Below are calculated values of the Young's modulus, elastic constant C44, volume per atom and Poisson's ratio for 16 crystals of space group R-3m. The method throughout was PBEsol, run in VASP 6.6.1.

| crystal | Young's modulus (GPa) | C44 (GPa) | volume per atom (Å³) | Poisson's ratio |
|---|---|---|---|---|
| CdHgO2 | 35.8 | 2 | 16.452 | 0.4335 |
| BaZn | 41.0 | 15 | 31.857 | 0.2210 |
| Sn2SeS3 | 63.0 | 24 | 23.949 | 0.2355 |
| NaBiS2 | 66.1 | 26 | 23.437 | 0.2504 |
| MgZnSe2 | 91.1 | 33 | 19.320 | 0.2919 |
| BaMgC2O6 | 91.5 | 17 | 12.004 | 0.3096 |
| LiGaS2 | 104.2 | 34 | 16.120 | 0.2204 |
| ScAgO2 | 108.1 | 12 | 13.575 | 0.3685 |
| Ge2SeS | 123.5 | 73 | 20.242 | 0.2025 |
| YGaN2 | 126.3 | 62 | 11.804 | 0.3869 |
| ScGaCu2O4 | 135.8 | 23 | 11.791 | 0.3530 |
| ZrNbSi2 | 151.6 | 109 | 17.721 | 0.3191 |
| Ni2PtSi4 | 184.1 | 87 | 13.500 | 0.3296 |
| Mg3Zn2O5 | 234.7 | 77 | 9.504 | 0.2707 |
| YSc2GaN4 | 261.5 | 96 | 11.500 | 0.2813 |
| Zr2CO | 309.3 | 137 | 12.352 | 0.2619 |

Taken across the table, the crystals with the higher Young's modulus mostly show the higher elastic constant C44 too. It does not hold for ScAgO2 against Sn2SeS3: Young's modulus 108.1 GPa against 63.0 GPa, but elastic constant C44 12 GPa against 24 GPa, so the elastic constant C44 of ScAgO2 is lower. Another pair that goes against the trend is ScGaCu2O4 and LiGaS2. The Young's modulus of ScGaCu2O4 is higher (135.8 GPa vs 104.2 GPa), but its elastic constant C44 of 23 GPa is lower than the 34 GPa of LiGaS2. For elastic constant C44, the extremes are Zr2CO at 137 GPa and CdHgO2 at 2 GPa, the former being the highest and the latter the lowest in the set.